## Calculated maximum gap near the Fermi level and distance to the site's neighbours of cadmium-doped crystals

We report the calculated maximum gap near the Fermi level and distance to the site's neighbours of 8 cadmium-doped crystals. All values come from PBE runs in VASP.

| crystal | crystal structure | defect | max. gap near the Fermi level (eV) | mean distance to neighbours (Å) |
|---|---|---|---|---|
| AlInCu2O4 | R-3m | Cd-doped, cell of 32 atoms | 0.97 | 2.2394 |
| Ba2AgSb | Heusler | Cd-doped, cell of 32 atoms | 0.28 | 3.7019 |
| In2S3 | R-3c | Cd-doped, cell of 30 atoms | 0.27 | 2.7101 |
| Al4GeO8 | C2/m | Cd-doped, cell of 26 atoms | 2.98 | 2.2051 |
| Zn4Te2SeS | P3m1 | Cd-doped, cell of 32 atoms | 0.26 | 2.6959 |
| Zn6Te5S | Cm | Cd-doped, cell of 36 atoms | 0.75 | 2.8247 |
| ZnS | R3m | Cd-doped, cell of 36 atoms | 1.93 | 2.5263 |
| GaAlN2 | P3m1 | Cd-doped, cell of 36 atoms | 2.21 | 2.1905 |

The largest distance to the site's neighbours belongs to Cd-doped Ba2AgSb (3.7019 Å), the smallest to Cd-doped GaAlN2 (2.1905 Å). In most cases, the distance to the site's neighbours is smaller where the maximum gap near the Fermi level is larger. Cd-doped Ba2AgSb departs from this trend: its maximum gap near the Fermi level of 0.28 eV exceeds the 0.26 eV of Cd-doped Zn4Te2SeS, yet its distance to the site's neighbours of 3.7019 Å is larger than the 2.6959 Å of Cd-doped Zn4Te2SeS.